Here is a table of 14 crystals that contain antimony with their elastic constant C44, shear modulus, longitudinal speed of sound and maximum zone-centre phonon frequency without LO shift, all calculated with PET-OMAD-S in UPET.

```
crystal,C44 (GPa),shear modulus (GPa),longitudinal speed of sound (km/s),"max. phonon at Γ, no LO shift (cm⁻¹)"
Al2InSbP2 (I-4m2),42,31,5.205,388
AlGa2SbP2 (I-4m2),46,36,5.200,408
NaSbO3 (R-3),20,35,5.021,624
Al2Ga2SbAs3 (P-4m2),44,33,4.740,355
AlSb (zinc blende),38,29,4.521,309
Sr6BiSbN2 (Fm-3m),42,44,4.514,412
AlGa2Sb2As (P3m1),26,29,4.270,351
InB4Sb5 (R3m),9,22,3.970,610
In4SbAs3 (P3m1),19,22,3.735,210
Sb2Se (I4_1/amd),29,23,3.664,167
AlIn3Sb4 (I-42m),29,22,3.661,294
In3SbS3 (R3c),17,20,3.643,302
AuPdSnSb (P3m1),31,27,3.556,188
Ag2Sb (R-3m),29,21,3.459,152
```

The shear modulus is highest for Sr6BiSbN2, with 44 GPa, and lowest for In3SbS3, with 20 GPa. On the whole, the shear modulus rises along with the longitudinal speed of sound: where the longitudinal speed of sound is higher, the shear modulus is usually higher too. The trend does not hold everywhere. Al2InSbP2 has a higher longitudinal speed of sound than Sr6BiSbN2 (5.205 km/s vs. 4.514 km/s), and still its shear modulus (31 GPa) is lower than that of Sr6BiSbN2 (44 GPa). Likewise, InB4Sb5 has a higher longitudinal speed of sound than AuPdSnSb (3.970 km/s and 3.556 km/s), while the shear modulus of InB4Sb5, 22 GPa, is lower than the 27 GPa found for AuPdSnSb. Averaged over the 5 entries that contain indium, the shear modulus is 23 GPa, compared with 31 GPa for the remaining ones. With longitudinal speeds of sound of 4.521 km/s and 4.514 km/s, AlSb and Sr6BiSbN2 are very close in longitudinal speed of sound. Their shear moduli, 29 GPa and 44 GPa, are not.